This table reports calculated volume per atom, maximum atomic spin moment and formation energy for 11 crystals of space group P4_2/mnm. The calculations used PBE in VASP. Unlike the other quantities, the mean atomic mass is obtained from the formula rather than from the calculations.

| crystal | volume per atom (Å³) | max. spin moment of an atom (μB) | formation energy (eV/atom) | mean atomic mass (u) |
|---|---|---|---|---|
| YMnAu2Sn | 21.35 | 4.0 | −0.35 | 131.30 |
| Mn4Ru5Mo6 | 14.49 | 2.8 | 0.05 | 86.72 |
| Cr2TeO6 | 10.74 | 2.8 | −1.56 | 36.40 |
| YFe4As2 | 14.41 | 1.9 | −0.43 | 66.02 |
| CrIn2Tl | 23.68 | 1.7 | 0.21 | 121.50 |
| VCo4Ge2 | 12.82 | 1.6 | −0.05 | 61.70 |
| ZrFe4Si2 | 12.68 | 1.0 | −0.51 | 52.97 |
| HfFe4Si2 | 12.54 | 0.9 | −0.49 | 65.43 |
| ZrNi4P2 | 12.26 | 0.0 | −0.82 | 55.42 |
| TaNi4As2 | 12.94 | 0.0 | −0.25 | 80.80 |
| LuV4P2 | 14.76 | 0.0 | −0.77 | 62.96 |

The data show a tendency for the mean atomic mass to be higher in crystals whose formation energy is higher. The tendency does not hold for VCo4Ge2 relative to YFe4As2: with −0.05 eV/atom against −0.43 eV/atom, VCo4Ge2 has the higher formation energy, but its mean atomic mass of 61.70 u is lower than that of YFe4As2, 66.02 u. The formation energy ranges from −1.56 eV/atom for Cr2TeO6 to 0.21 eV/atom for CrIn2Tl.